This table gathers calculated values of maximum atomic spin moment, density of states near the Fermi level and degree of spin polarisation near the Fermi level for 8 crystals that contain iron. The calculations used LDA (VWN) and were run in FLEUR. The geometries used here come from earlier relaxations with r2SCAN. The mean atomic mass comes from the formula alone and needs no calculation.

| crystal | structure | max. spin moment of an atom (μB) | DOS within 0.2 eV of the Fermi level (states/eV per atom) | mean atomic mass (u) | degree of spin polarisation (%) |
|---|---|---|---|---|---|
| FeNiPt2 | P4/mmm | 3.1 | 1.00 | 126.17 | 56 |
| Mn5FeGe2 | Amm2 | 2.6 | 1.31 | 59.47 | 2 |
| Ba2NbFeO6 | P4/mmm | 3.3 | 0.27 | 51.94 | 42 |
| Mn5FeSn2 | Amm2 | 3.1 | 1.10 | 70.99 | 46 |
| AlFeCo2 | Heusler | 2.7 | 0.35 | 50.17 | 30 |
| TaFePb2O6 | P4/mmm | 3.2 | 0.32 | 74.72 | 47 |
| NbFePb2O6 | P4/mmm | 3.1 | 0.32 | 65.91 | 45 |
| Sr2TaFeO6 | P4/mmm | 3.1 | 0.27 | 50.80 | 44 |

In this set, the degree of spin polarisation near the Fermi level spans 2 % (Mn5FeGe2) to 56 % (FeNiPt2). The mean atomic mass and the degree of spin polarisation near the Fermi level broadly rise together: where the mean atomic mass is higher, the degree of spin polarisation near the Fermi level is mostly higher. For Mn5FeGe2 and Sr2TaFeO6 the pattern is reversed: Mn5FeGe2 leads in mean atomic mass (59.47 u against 50.80 u), yet its degree of spin polarisation near the Fermi level is lower (2 % against 44 %).